Mean nearest-neighbour distance, maximum zone-centre phonon frequency without LO shift and band gap for a set of crystals that contain magnesium

This table holds calculated mean nearest-neighbour distance, maximum zone-centre phonon frequency without LO shift and band gap for 8 crystals that contain magnesium. The calculations were done in SIESTA 5.4.2 at the AM05 level.

| crystal | structure | mean nearest-neighbour distance (Å) | max. phonon at Γ, no LO shift (cm⁻¹) | band gap (eV) |
|---|---|---|---|---|
| MgHg2O3 | Cmc2_1 | 2.054 | 571.86 | 0.000 |
| MgSiAs2 | P3m1 | 2.396 | 427.99 | 0.000 |
| MgHfO3 | cubic perovskite | 2.192 | 664.63 | 0.882 |
| Mg2TaAlO6 | Fm-3m | 2.027 | 958.13 | 1.694 |
| KMgP | P4/nmm | 2.896 | 348.23 | 1.783 |
| Mg2TeSe | R3m | 2.657 | 295.12 | 1.825 |
| MgV2O6 | C2/m | 1.741 | 998.28 | 2.619 |
| MgSe | zinc blende | 2.599 | 272.25 | 2.635 |

Crystals with a higher maximum zone-centre phonon frequency without LO shift mostly have a smaller mean nearest-neighbour distance. Compare KMgP with MgSe. The maximum zone-centre phonon frequency without LO shift of KMgP is higher (348.23 cm⁻¹ against 272.25 cm⁻¹), while its mean nearest-neighbour distance is larger (2.896 Å against 2.599 Å), contrary to the tendency. Averaged over the 4 crystals that contain oxygen, the maximum zone-centre phonon frequency without LO shift is 798.23 cm⁻¹. The remaining crystals give a mean of 335.90 cm⁻¹.